Calculated quantities: outward shift of the neighbours, defect formation energy and maximum shift of a host atom. Set: 20 point defects in crystals that contain germanium. Method: PET-OMat-S. Program: UPET 0.3.1.

| crystal | crystal structure | defect | mean outward shift of neighbours (Å) | defect formation energy (eV) | max. shift of a host atom (Å) |
|---|---|---|---|---|---|
| ZrHfGe2O8 | I-4 | Ge vacancy (site 2 of 2), cell of 23 atoms | 0.2 | 10.5 | 0.18 |
| Si3Ge3N8 | R3 | Si vacancy, cell of 27 atoms | 0.2 | 9.7 | 0.34 |
| Si2Ge3SnN8 | Pm | N vacancy (site 3 of 8), cell of 41 atoms | 0.0 | 3.7 | 0.19 |
| Si2GeN4 | Cc | N vacancy (site 1 of 4), cell of 27 atoms | 0.0 | 3.6 | 0.20 |
| Si5Ge7 | Cm | Ge vacancy (site 7 of 7), cell of 35 atoms | -0.3 | 3.2 | 0.47 |
| Si5Ge | P3m1 | Si vacancy (site 3 of 10), cell of 47 atoms | 0.4 | 3.2 | 0.68 |
| SiGe | Cm | Ge vacancy (site 5 of 6), cell of 35 atoms | -0.3 | 3.1 | 0.42 |
| Si3Ge7 | R3m | Ge vacancy (site 1 of 7), cell of 29 atoms | -0.6 | 2.3 | 2.21 |
| Si3Ge4Sn | P-43m | Sn vacancy, cell of 31 atoms | -0.4 | 2.3 | 0.41 |
| SiGe5N8 | Pm | N vacancy (site 7 of 8), cell of 27 atoms | -0.1 | 2.3 | 0.10 |
| Pd3PtGe4 | Pm | Ge-on-Pt antisite, cell of 32 atoms | 0.1 | 2.2 | 0.15 |
| LiPd2Ge | Heusler | Li vacancy, cell of 31 atoms | 0.0 | 1.3 | 0.05 |
| NiRuGe4 | R-3m | Ru vacancy, cell of 23 atoms | -0.1 | 0.9 | 0.11 |
| Ge3As4 | P-43m | Ge-on-As antisite, cell of 28 atoms | 0.0 | 0.5 | 0.03 |
| Si7Ge4Sn | Cm | Sn-on-Si antisite (site 7 of 7), cell of 24 atoms | 0.1 | 0.4 | 0.18 |
| Si2Ge3Sn | P3m1 | Sn-on-Ge antisite (site 1 of 6), cell of 48 atoms | 0.1 | 0.2 | 0.16 |
| SiGe11 | P3m1 | Si-on-Ge antisite (site 8 of 11), cell of 48 atoms | 0.0 | 0.1 | 0.05 |
| Si8Ge7C | C2 | Si-on-Ge antisite (site 2 of 4), cell of 32 atoms | 0.0 | 0.0 | 0.05 |
| Ge3Sn | P-4m2 | Ge-on-Sn antisite, cell of 32 atoms | -0.1 | -0.1 | 0.13 |
| Ge2SiN4 | I-42d | Si-on-Ge antisite, cell of 28 atoms | -0.1 | -2.3 | 0.10 |

On the whole, maximum shift of a host atom follows defect formation energy. Entries with a higher defect formation energy mostly show a larger maximum shift of a host atom. The Ge vacancy in ZrHfGe2O8 and the Ge vacancy in Si3Ge7 deviate from this tendency. The Ge vacancy in ZrHfGe2O8 has the higher defect formation energy of the two (10.5 eV against 2.3 eV), yet its maximum shift of a host atom is smaller than that of the Ge vacancy in Si3Ge7 (0.18 Å against 2.21 Å). Maximum shift of a host atom ranges from 0.03 Å for the Ge-on-As antisite in Ge3As4 to 2.21 Å for the Ge vacancy in Si3Ge7.

Conditions: neutral defects. Reference for exchanged atoms: the pure elements.